We calculated the effective hole mass and density of 10 crystals that contain bromine with PBE, using the unnamed code, and list them in the following table.

| crystal | hole mass (mₑ) | density (g/cm³) |
|---|---|---|
| RbBr (rock salt) | 1.6 | 3.18 |
| Cs4NbBiBr12 (R-3m) | 2.6 | 3.97 |
| Ag3HBr2 (P-3m1) | 0.3 | 6.82 |
| PbBrCl (Cmmm) | 1.1 | 4.82 |
| Cs4NbBiBr9Cl3 (Cm) | 2.4 | 3.76 |
| In2Ag2IBr2Cl (P4mm) | 0.8 | 4.24 |
| In4Br3Cl (Cm) | 0.4 | 4.52 |
| RbBr (CsCl type) | 1.3 | 3.72 |
| Cs4NbBiBr3Cl9 (Cm) | 3.1 | 3.32 |
| CsInBrF2 (Imm2) | 1.3 | 4.29 |

Values of effective hole mass range from 0.3 mₑ for Ag3HBr2 to 3.1 mₑ for Cs4NbBiBr3Cl9. A higher density mostly goes with a smaller effective hole mass, though not in every case. Cs4NbBiBr12 runs against this trend: its density is higher than that of RbBr (rock salt) (3.97 g/cm³ against 3.18 g/cm³), yet its effective hole mass is larger (2.6 mₑ against 1.6 mₑ). Averaged over the 3 crystals that contain niobium, the effective hole mass is 2.7 mₑ, against 1.0 mₑ for the rest.